Crystals that contain oxygen, calculated band gaps

Below are band gaps for 13 crystals that contain oxygen. These are calculated values, obtained with AM05 in SIESTA. The geometries used here come from a prior PBEsol relaxation. The mean atomic mass is not a calculated result. It follows from the formula.

| crystal | mean atomic mass (u) | band gap (eV) |
|---|---|---|
| ZrHfO4 (Cmmm) | 55.6 | 3.54 |
| ZrHf2SiO8 (Amm2) | 50.4 | 3.46 |
| BaZr2PbO6 (I4mm) | 62.3 | 3.24 |
| HfSnPb2O6 (Pmm2) | 80.8 | 2.25 |
| MgZn2O3 (P6_3mc) | 33.8 | 1.54 |
| WMoO6 (P4cc) | 47.0 | 0.62 |
| Ni2SiO4 (spinel) | 29.9 | 0.53 |
| SrNbO3 (Imma) | 45.7 | 0.00 |
| Zr2Hf2NbO10 (R-3m) | 52.8 | 0.00 |
| Ba2ZrRuO6 (P4/mmm) | 56.3 | 0.00 |
| TiVO4 (Cmmm) | 27.1 | 0.00 |
| La2PdO4 (I4/mmm) | 64.0 | 0.00 |
| ZnIn2O4 (I4/mmm) | 51.3 | 0.00 |

Averaged over the 4 crystals that contain hafnium, the band gap is 2.31 eV. Over the remaining crystals it is 0.66 eV. In this table the band gap and the mean atomic mass show no clear relation.